The calculations used PBEsol as implemented in VASP 6.6.1. They were carried out for 11 crystals that contain selenium. The table gives the resulting mean nearest-neighbour distance and density. Mean atomic masses come from the formulas alone. No calculation was needed for them.

| crystal | structure | mean atomic mass (u) | mean nearest-neighbour distance (Å) | density (g/cm³) |
|---|---|---|---|---|
| KInH2Se2 | Pm | 52.3 | 2.003 | 3.92 |
| Na2TiZnSe3S | Cm | 53.5 | 2.490 | 3.73 |
| Ta4AlTe4Se4 | F-43m | 121.3 | 2.554 | 8.19 |
| Mg6TeSe5 | P31m | 55.7 | 2.585 | 3.40 |
| ZnHg4Se5 | R3m | 126.3 | 2.592 | 7.58 |
| PbSe2 | Pbcn | 121.7 | 2.634 | 6.81 |
| Ca5Se4O | I4/mmm | 53.2 | 2.676 | 3.79 |
| Mg5CdTe5Se | Cm | 79.2 | 2.721 | 4.08 |
| GeSb2Te2Se2 | R3m | 104.2 | 2.862 | 6.55 |
| SnPb4TeSe4 | R3m | 139.1 | 3.039 | 7.99 |
| CsKSe | half-Heusler | 83.7 | 3.473 | 3.23 |

The table shows a tendency. A higher density usually comes with a higher mean atomic mass. Compare KInH2Se2 with CsKSe. KInH2Se2 has the higher density of the two, 3.92 g/cm³ against 3.23 g/cm³. Its mean atomic mass is still lower, 52.3 u against 83.7 u. This pair is an exception.

Despite heavier atoms, CsKSe has the lower density. This follows from its volume per atom of 42.987 Å³. The corresponding value for KInH2Se2 is 22.156 Å³. The volume ratio exceeds the mass ratio. The density ranges from 3.23 g/cm³ for CsKSe to 8.19 g/cm³ for Ta4AlTe4Se4.